Using SevenNet, the Debye temperature, volume per atom and formation energy of 8 crystals that contain oxygen were calculated with SevenNet-l3i5. The results are set out in the table below.

```
crystal            structure  elastic Debye temperature (K)  volume per atom (Å³)  formation energy (eV/atom)
GeSnO3      cubic perovskite                         464.75                 13.13                     −0.9206
SnPbBi2O6                R-3                         242.90                 16.95                     −1.2762
BaSrCu4O4              I-4m2                         269.69                 16.11                     −1.3573
Mg4Cd3O7                R-3m                         499.44                 11.30                     −1.9268
Ca5Se4O               I4/mmm                         322.02                 24.43                     −2.0707
Si2CO6                    C2                         688.69                 10.77                     −2.1216
ScInSiGeO7                C2                         497.06                 12.64                     −2.3866
LaScTiAlO6                R3                         525.93                 11.66                     −3.1413
```

As a rule, though not always, the crystals whose formation energy is higher are those whose Debye temperature is lower. Compare GeSnO3 with BaSrCu4O4. The formation energy of GeSnO3 is −0.9206 eV/atom, that of BaSrCu4O4 −1.3573 eV/atom, and yet the Debye temperature of GeSnO3 (464.75 K) is higher than that of BaSrCu4O4 (269.69 K). Of all the crystals listed, GeSnO3 has the highest formation energy (−0.9206 eV/atom) and LaScTiAlO6 the lowest (−3.1413 eV/atom).